## Maximum atomic spin moment and mean nearest-neighbour distance of crystals that contain oxygen

For 6 crystals that contain oxygen, the maximum atomic spin moment and mean nearest-neighbour distance given here were calculated with PBE+D3(BJ), using the unnamed code.

```
crystal	structure	max. spin moment of an atom (μB)	mean nearest-neighbour distance (Å)
VClO	Pmmn	1.49	2.079
Cr2S3O3	Cmm2	1.49	1.831
Co5BiO12	C2/m	0.64	1.905
RuWO4	P-6m2	0.43	2.041
VBrO	Pmmn	1.50	2.132
Sr3Fe2Br2O5	I4/mmm	3.01	2.303
```

With 3.01 μB, Sr3Fe2Br2O5 shows the largest maximum atomic spin moment of the set, while RuWO4, with 0.43 μB, shows the smallest. The maximum atomic spin moment and the mean nearest-neighbour distance tend to increase together: where the maximum atomic spin moment is larger, the mean nearest-neighbour distance is mostly larger too. One departure from this pattern concerns Cr2S3O3 and RuWO4. The maximum atomic spin moment of Cr2S3O3 is larger (1.49 μB against 0.43 μB), while its mean nearest-neighbour distance is smaller (1.831 Å against 2.041 Å).